# Computed values of work function, density of states near the Fermi level, surface energy and mean nearest-neighbour distance for films with (001) faces

Below are 8 films with (001) faces with their work function, density of states near the Fermi level, surface energy and mean nearest-neighbour distance. All values are calculated, with LDA in CP2K.

```
crystal      crystal structure    film  work function (eV)  DOS within 0.2 eV of the Fermi level (states/eV per atom)  surface energy (J/m²)  mean nearest-neighbour distance (Å)
GeSb(001)            rock salt   5.7 Å               4.786                                                        0.4                  0.326                                2.691
MnSe(001)            rock salt   5.1 Å               4.359                                                        0.4                  0.464                                2.570
TiSiGe(001)               C2/c   6.5 Å               4.075                                                        1.0                  2.073                                2.545
GaAlP2(001)               Pmmn  14.4 Å               5.099                                                        0.4                  0.772                                2.462
VNi2(001)                 Immm  11.3 Å               5.103                                                        1.2                  3.414                                2.443
CuS2(001)                 Pa-3   5.7 Å               5.377                                                        0.8                  0.489                                2.143
Ti2C(001)                Fd-3m   6.4 Å               3.953                                                        0.8                  2.357                                2.047
NiB(001)                  Cmcm  10.4 Å               5.426                                                        0.3                  3.071                                1.906
```

No crystal here has a mean nearest-neighbour distance above that of GeSb(001) (2.691 Å) or below that of NiB(001) (1.906 Å). Crystals with a larger mean nearest-neighbour distance mostly have a lower surface energy.

The tendency does not hold for TiSiGe(001) and CuS2(001). The mean nearest-neighbour distance of TiSiGe(001) is larger (2.545 Å against 2.143 Å), but its surface energy (2.073 J/m²) is higher than that of CuS2(001) (0.489 J/m²). Compared with Ti2C(001), VNi2(001) is also out of line. Its mean nearest-neighbour distance is larger (2.443 Å against 2.047 Å), whereas its surface energy is higher (3.414 J/m² against 2.357 J/m²). The crystals MnSe(001) and TiSiGe(001) have nearly the same mean nearest-neighbour distance (2.570 Å and 2.545 Å), but their surface energy differs clearly: 0.464 J/m² against 2.073 J/m².